### Shear modulus, bulk modulus and Poisson's ratio of crystals that contain mercury

Below are shear modulus, bulk modulus and Poisson's ratio of 14 crystals that contain mercury. None of the values is measured. They were computed in MACE 0.3.16 with MACE-MPA-0. Unlike the other columns, the mean atomic mass is taken from the formula.

| crystal | shear modulus (GPa) | bulk modulus (GPa) | Poisson's ratio | mean atomic mass (u) |
|---|---|---|---|---|
| HgPt2S3 (P-3m1) | 10 | 54.81 | 0.42 | 114.5 |
| Hg2SeS (Cm) | 13 | 43.00 | 0.36 | 128.1 |
| CdHgSeS (Pmm2) | 13 | 43.34 | 0.36 | 106.0 |
| MgHgTe2 (P3m1) | 13 | 34.05 | 0.33 | 120.0 |
| Hg4Te2SeS (P3m1) | 14 | 37.98 | 0.34 | 146.1 |
| LaHg (CsCl type) | 15 | 47.62 | 0.36 | 169.8 |
| CdHg2S3 (Imm2) | 15 | 49.35 | 0.36 | 101.6 |
| ZnHg3Se2S2 (Cm) | 16 | 46.86 | 0.35 | 111.2 |
| MgZn2HgTe4 (P-4m2) | 16 | 38.08 | 0.32 | 108.3 |
| Ag2Hg4Pd3 (Fmm2) | 20 | 82.30 | 0.39 | 148.6 |
| HgS (rock salt) | 20 | 68.96 | 0.37 | 116.3 |
| Zn2HgSeS2 (P3m1) | 21 | 54.15 | 0.33 | 79.1 |
| NiHgF3 (cubic perovskite) | 37 | 106.39 | 0.34 | 63.3 |
| Mg5HgO6 (P2/m) | 72 | 139.36 | 0.28 | 34.8 |

- The shear modulus and the bulk modulus tend to rise together. Crystals with a higher shear modulus mostly have a higher bulk modulus.
- MgZn2HgTe4 goes against this trend. Its shear modulus is higher than that of HgPt2S3, 16 GPa against 10 GPa. Yet its bulk modulus is lower, 38.08 GPa against 54.81 GPa.
- Of the crystals listed, 3 contain tellurium. On average, their bulk modulus is 36.70 GPa. For the others it is 66.92 GPa.